**Gap between filled and empty levels and maximum atomic spin moment of point defects in crystals that contain scandium**

The table below lists the gap between filled and empty levels and maximum atomic spin moment of 11 point defects in crystals that contain scandium, calculated with PBEsol in Quantum ESPRESSO 7.5. The crystal structures had been relaxed with PBE beforehand.

| crystal | crystal structure | defect | gap between filled and empty levels (eV) | max. spin moment of an atom (μB) |
|---|---|---|---|---|
| ScN | I4/mmm | N interstitial, −3% biaxial strain in the (001) plane, cell of 33 atoms | 0.00 | 0.11 |
| ScTaSi2O8 | I-4m2 | 25% Al | 0.00 | 0.13 |
| Sc4AlN5 | C2/m | Sc vacancy (site 1 of 2), cell of 29 atoms | 0.00 | 0.13 |
| LaScNb2O8 | I-4 | Nb vacancy (site 1 of 2), cell of 23 atoms | 0.00 | 0.82 |
| Sc2SeC | R3m | Sc vacancy (7-fold site), cell of 27 atoms | 0.05 | 1.04 |
| YSc3O6 | R3 | Sc vacancy (site 3 of 3), cell of 39 atoms | 0.29 | 0.48 |
| ScGaO3 | R3c | 16.7% N | 0.43 | 0.58 |
| ScAlN2 | P-4m2 | Sc vacancy, cell of 31 atoms | 0.44 | 0.45 |
| ScBO3 | R-3c | Ge-doped, cell of 40 atoms | 0.47 | 0.13 |
| ScTa2AlO8 | Imm2 | P-doped, cell of 36 atoms | 0.47 | 0.30 |
| Sc2Si2O7 | C2/m | Sb-doped, cell of 33 atoms | 0.54 | 0.17 |

The maximum atomic spin moment did not follow the gap between filled and empty levels in any evident way.